Calculated effective hole mass, effective electron mass, volume per atom and density for 18 crystals of space group Cm that contain sulfur are tabulated here. Method: rev-vdW-DF2, program: VASP 6.6.1.

| crystal | hole mass (mₑ) | electron mass (mₑ) | volume per atom (Å³) | density (g/cm³) |
|---|---|---|---|---|
| GaIn3S4 | 0.24 | 0.13 | 25.45 | 4.4 |
| Ga4Se3S | 0.25 | 0.12 | 24.10 | 4.7 |
| Bi5SbTe8S | 0.26 | 0.13 | 33.71 | 7.3 |
| Ga4TeSe2S | 0.30 | 0.18 | 24.15 | 5.1 |
| Ge4TeSe2S | 0.41 | 0.24 | 24.12 | 5.2 |
| GaIn7S8 | 0.22 | 0.13 | 25.82 | 4.5 |
| Ga4TeSeS2 | 0.36 | 0.16 | 24.73 | 4.6 |
| Mo4Te4Se3S | 1.82 | 0.59 | 22.67 | 7.1 |
| Mo2Te3S | 1.83 | 0.76 | 23.65 | 7.1 |
| GaIn3Se3S | 0.20 | 0.09 | 27.77 | 5.1 |
| Ga3InS4 | 0.33 | 0.17 | 22.83 | 4.1 |
| Bi2Sb2Te3SeS2 | 0.30 | 0.23 | 30.00 | 6.6 |
| AlIn7S8 | 0.29 | 0.15 | 26.06 | 4.3 |
| In4Sb4Se3S | 0.55 | 0.64 | 32.61 | 5.2 |
| Bi3SbS6 | 0.94 | 0.22 | 25.30 | 6.2 |
| In4Se3S | 0.12 | 0.07 | 29.03 | 5.2 |
| Sn8TeS7 | 1.02 | 0.24 | 25.92 | 5.2 |
| Mo4Se7S | 0.95 | 0.60 | 20.16 | 6.6 |

Of all entries, Mo2Te3S has the largest effective electron mass at 0.76 mₑ, while In4Se3S has the smallest at 0.07 mₑ. Where the effective hole mass is larger, the effective electron mass is larger in most cases.

The comparison between Sn8TeS7 and In4Sb4Se3S breaks the pattern. The effective hole mass is 1.02 mₑ for Sn8TeS7 and 0.55 mₑ for In4Sb4Se3S, but the effective electron mass of Sn8TeS7, 0.24 mₑ, is smaller than the 0.64 mₑ found for In4Sb4Se3S. Averaged over the 3 crystals that contain molybdenum, the effective electron mass is 0.65 mₑ, against 0.19 mₑ for the remaining ones.